Crystals of space group R-3m that contain germanium and their computed volume per atom, density and minimum direct gap

For 10 crystals of space group R-3m that contain germanium I ran PBEsol calculations in VASP 6.6.1. The table shows the resulting volume per atom, density and minimum direct gap. The mean atomic mass column comes straight from the chemical formula, not from the calculations.

\begin{tabular}{lrrrr}
\hline
crystal & volume per atom (Å³) & mean atomic mass (u) & density (g/cm³) & minimum direct gap (eV) \\
\hline
Cs4TiGeCl12 & 29.428 & 59.9 & 3.4 & 2.264 \\
SiGe4 & 22.152 & 63.7 & 4.8 & 0.290 \\
Ge2Pb3Te5 & 30.185 & 140.5 & 7.7 & 0.538 \\
SiGe3 & 22.024 & 61.5 & 4.6 & 0.213 \\
LaGe2BiO6 & 18.712 & 58.9 & 5.2 & 0.804 \\
Zr2HfGeO8 & 10.354 & 46.8 & 7.5 & 2.273 \\
Zr3Ge3N8 & 11.811 & 43.1 & 6.1 & 1.478 \\
Cs4HfGeCl12 & 30.089 & 67.1 & 3.7 & 2.581 \\
Ag2Ge2O3 & 14.202 & 58.4 & 6.8 & 0.610 \\
Si2Ge3 & 21.563 & 54.8 & 4.2 & 0.611 \\
\hline
\end{tabular}

Ge2Pb3Te5 has the largest volume per atom in the table at 30.185 Å³, and Zr2HfGeO8 has the smallest volume per atom at 10.354 Å³. I see a tendency for a larger volume per atom to come with a higher mean atomic mass, with a few entries that don't follow it. It doesn't hold for every pair. For Cs4TiGeCl12 I get a volume per atom of 29.428 Å³ and a mean atomic mass of 59.9 u, for SiGe4 a volume per atom of 22.152 Å³ and a mean atomic mass of 63.7 u, so Cs4TiGeCl12 has the larger volume per atom but its mean atomic mass is lower. The volume per atom of Ge2Pb3Te5 (30.185 Å³) is very close to that of Cs4HfGeCl12 (30.089 Å³). Their mean atomic mass is not: I get 140.5 u and 67.1 u. I get a mean volume per atom of 14.423 Å³ for the 3 crystals that contain oxygen and 23.893 Å³ for all others.